Calculated maximum atomic spin moments of crystals that contain copper

The table below lists the maximum atomic spin moments of 8 crystals that contain copper, calculated with LDA in CP2K. All structures used here had first been relaxed with PBE. The mean atomic mass follows from the formula, so it is not a calculated result.

\begin{tabular}{lrr}
\hline
crystal & mean atomic mass (u) & max. spin moment of an atom (μB) \\
\hline
MnCuSb (I-4m2) & 80.1 & 4.33 \\
Mn2CuAgAs2 (P2\_1/m) & 71.9 & 3.76 \\
CoCu (P-3m1) & 61.2 & 1.66 \\
Mg7CuO8 (P2/m) & 22.6 & 0.59 \\
Zn4CdCuO6 (Cm) & 44.5 & 0.57 \\
AlNi2Cu3 (Pm) & 55.8 & 0.39 \\
NiCuF4 (Cmmm) & 33.0 & 0.00 \\
Cu2SiO4 (I4\_1/amd) & 31.3 & 0.00 \\
\hline
\end{tabular}

For the 3 crystals in the table that contain oxygen, the mean maximum atomic spin moment comes to 0.39 μB. The remaining crystals have a mean of 2.03 μB. In general, the maximum atomic spin moment tends to be larger where the mean atomic mass is higher, though not in every case. AlNi2Cu3 goes against this trend. Its mean atomic mass is higher than that of Mg7CuO8, 55.8 u against 22.6 u. Yet its maximum atomic spin moment is smaller, 0.39 μB against 0.59 μB.